# Calculated net spin moment per atom and band gap for single layers

Using PySCF 2.15.1 at the PBE level, we calculated the net spin moment per atom and band gap of 8 single layers. The values are listed below. Structural relaxation was done beforehand, with PBEsol.

```
crystal    net moment per atom (μB)  band gap (eV)
VAlTe4                         0.20          0.000
ZrHfVSe6                       0.21          0.000
MoCl3                          0.25          0.542
VSeS                           0.31          0.000
FeBiSbTe4                      0.56          0.000
MnBi2S4                        0.71          0.901
MnBi2Se4                       0.71          0.660
MnBi2Te4                       0.71          0.732
```

The 3 crystals that contain manganese have a mean band gap of 0.764 eV, compared with 0.108 eV for the others. As the net spin moment per atom becomes larger, the band gap mostly becomes larger too, with some exceptions. Compare FeBiSbTe4 with MoCl3: FeBiSbTe4 has the larger net spin moment per atom (0.56 μB against 0.25 μB) but the smaller band gap (0.000 eV against 0.542 eV).